# The Poisson's ratio, shear modulus and volume per atom of crystals that contain scandium

Calculations with PET-OMat-S in UPET 0.3.1 give the Poisson's ratio, shear modulus and volume per atom for each of the 14 crystals that contain scandium in the table.

```
crystal,Poisson's ratio,shear modulus (GPa),volume per atom (Å³)
MgSc4NiO8 (F-43m),0.3049,64.2,12.2
Y3Sc4N7 (C2/m),0.1949,129.5,12.9
Sc3TiN4 (Pm-3m),0.1822,164.7,11.0
Sc2ZrN3 (P-3m1),0.2013,155.2,11.7
ScTaPb2O6 (C2/m),0.2991,70.7,13.7
ScInC3N6 (Cm),0.2399,36.6,12.0
Y2Sc3In3N8 (Pmm2),0.2449,102.1,12.9
ScAlAs2 (P4/mmm),0.2746,42.6,20.1
ScN (P6_3/mmc),0.2897,75.0,13.6
Sc2BiP (R-3m),0.3550,23.7,22.6
Sc4GaInN6 (Pmmn),0.2417,115.0,11.5
ScSe (NiAs type),0.2846,41.1,21.1
Sc5ZrGaTe2 (Amm2),0.2732,39.5,22.6
La2ScFeO6 (Pm),0.3080,38.6,15.8
```

Crystals with a larger volume per atom tend to have a lower shear modulus, though not without exception. Not every pair follows the tendency. ScTaPb2O6 has the larger volume per atom (13.7 Å³, compared with 12.0 Å³ for ScInC3N6), yet its shear modulus is higher (70.7 GPa, compared with 36.6 GPa). A mean volume per atom of 12.2 Å³ is found for the 7 crystals that contain nitrogen, against 18.3 Å³ for the remaining ones.